For 14 crystals that contain silicon, the table gives the maximum zone-centre phonon frequency without LO shift and mean nearest-neighbour distance that SevenNet yields at the SevenNet-l3i5+D3(BJ) level.

\begin{tabular}{lrr}
\hline
crystal & max. phonon at Γ, no LO shift (cm⁻¹) & mean nearest-neighbour distance (Å) \\
\hline
SiGe2P3 (Cm) & 465.35 & 2.312 \\
SiSnS4 (P-4m2) & 537.55 & 2.293 \\
SiGeS4 (P-4m2) & 584.26 & 2.198 \\
ZrSiC2 (P6\_3mc) & 741.76 & 1.980 \\
TiSiC2 (P6\_3mc) & 771.60 & 1.929 \\
MgZnSi2O6 (Pmc2\_1) & 795.84 & 1.840 \\
ZrSi2GeO8 (Imm2) & 901.86 & 1.811 \\
SiGeO4 (Cmmm) & 873.08 & 1.809 \\
Zn4SiGeO8 (I-4) & 867.27 & 1.785 \\
HfSi4GeN8 (Pm) & 1029.25 & 1.760 \\
HfSi2GeO8 (I-4m2) & 1068.31 & 1.700 \\
SnSiO4 (P-6m2) & 1169.61 & 1.692 \\
Si2GePbO8 (C2) & 1033.84 & 1.686 \\
TiSiO4 (P2) & 1067.21 & 1.682 \\
\hline
\end{tabular}

The maximum zone-centre phonon frequency without LO shift reaches its maximum for SnSiO4 (1169.61 cm⁻¹) and its minimum for SiGe2P3 (465.35 cm⁻¹). Crystals with a larger mean nearest-neighbour distance mostly have a lower maximum zone-centre phonon frequency without LO shift.

One exception involves ZrSi2GeO8 and Zn4SiGeO8. The mean nearest-neighbour distance of ZrSi2GeO8 is larger (1.811 Å against 1.785 Å), but its maximum zone-centre phonon frequency without LO shift is higher (901.86 cm⁻¹ against 867.27 cm⁻¹). The 8 crystals that contain oxygen have a mean maximum zone-centre phonon frequency without LO shift of 972.13 cm⁻¹, the others one of 688.29 cm⁻¹.